Data on crystals that contain nitrogen: maximum zone-centre phonon frequency without LO shift, volume per atom and minimum optical phonon frequency

Each of the 16 crystals that contain nitrogen below appears with its maximum zone-centre phonon frequency without LO shift, volume per atom and minimum optical phonon frequency, computed with GFN1-xTB in tblite.

| crystal | max. phonon at Γ, no LO shift (cm⁻¹) | volume per atom (Å³) | min. optical phonon at Γ (cm⁻¹) |
|---|---|---|---|
| B6AsN5 (P-62m) | 1385.93 | 9.778 | -202.1 |
| AlB3PN3 (P3m1) | 1024.55 | 8.634 | -60.2 |
| B3PN2 (I-4m2) | 988.89 | 7.797 | 328.4 |
| B3SbAs2N2 (P3m1) | 929.78 | 12.119 | 48.7 |
| Si5PbN8 (I-4) | 884.63 | 11.348 | 122.4 |
| AlB4As4N (R3m) | 828.05 | 12.776 | 74.9 |
| Si5PbN8 (R-3m) | 734.97 | 9.752 | 136.7 |
| ZrTi5C2N2 (C2) | 557.50 | 11.565 | 134.2 |
| HfTi3CN3 (P4mm) | 556.83 | 9.701 | 108.3 |
| Ga3InAsN3 (P3m1) | 471.78 | 16.370 | 43.6 |
| Al4In4P7N (Cm) | 442.58 | 22.617 | 38.9 |
| Al5AsP3N (Imm2) | 437.76 | 19.467 | 62.3 |
| GaIn5As5N (P3m1) | 437.42 | 25.373 | -28.7 |
| Al5GaP5N (Cm) | 428.48 | 20.047 | 81.6 |
| Al4Ga2As4PN (C222) | 417.97 | 20.217 | 58.7 |
| Al6GaAs6N (Imm2) | 398.35 | 20.142 | 36.8 |

The volume per atom ranges from 7.797 Å³ for B3PN2 to 25.373 Å³ for GaIn5As5N. Across the table, maximum zone-centre phonon frequency without LO shift and volume per atom tend to move in opposite directions: where the maximum zone-centre phonon frequency without LO shift is higher, the volume per atom is mostly smaller. This does not hold for B3SbAs2N2 and HfTi3CN3. The maximum zone-centre phonon frequency without LO shift of B3SbAs2N2 is higher (929.78 cm⁻¹ against 556.83 cm⁻¹), while its volume per atom is larger (12.119 Å³ against 9.701 Å³). Likewise, the pair of Al4In4P7N and Al5GaP5N does not follow the pattern, since Al4In4P7N has the higher maximum zone-centre phonon frequency without LO shift (442.58 cm⁻¹ against 428.48 cm⁻¹) while its volume per atom (22.617 Å³) is larger than that of Al5GaP5N (20.047 Å³). Averaged over the 3 crystals that contain indium, the volume per atom is 21.453 Å³, compared with 13.334 Å³ for the rest. Imaginary phonon frequencies appear in the table as negative values, and their presence means that the structure is not stable in this form.